For 11 crystals that contain copper, the volume per atom and minimum direct gap were calculated with WC, using SIESTA 5.4.2, and are given in the following table. The mean atomic mass given in the table is not a result of the calculations but follows directly from the chemical formula.

```
crystal,volume per atom (Å³),minimum direct gap (eV),mean atomic mass (u)
AlCuO2 (R-3m),9.930,2.6,31
GaCuO2 (R-3m),10.992,1.6,41
GaCuO2 (P6_3/mmc),11.078,1.6,41
InCuO2 (R-3m),13.806,0.6,53
YCuO2 (R-3m),15.104,2.7,46
KCu3O2 (R-3m),16.225,1.5,44
LaCuSO (P4/nmm),16.404,1.7,63
AlCuS2 (Pmn2_1),18.442,0.4,39
K2CuP (Cmcm),25.373,1.2,43
GaCuTe2 (I-42d),27.576,0.3,97
CuAuI2 (P3m1),30.442,0.5,129
```

A larger volume per atom goes, as a rule, with a smaller minimum direct gap. A counterexample is provided by YCuO2 and GaCuO2 (R-3m). The volume per atom is 15.104 Å³ for YCuO2 and 10.992 Å³ for GaCuO2 (R-3m), so that of YCuO2 is larger. The minimum direct gap is 2.7 eV for YCuO2 and 1.6 eV for GaCuO2 (R-3m), so that of YCuO2 is larger.

Along AlCuO2 2.6 eV, GaCuO2 (R-3m) 1.6 eV, InCuO2 0.6 eV, where only one element changes by descending one group of the periodic table, the minimum direct gap decreases at every step. Of the crystals listed, 7 contain oxygen. Their mean minimum direct gap is 1.8 eV, while that of the others is 0.6 eV.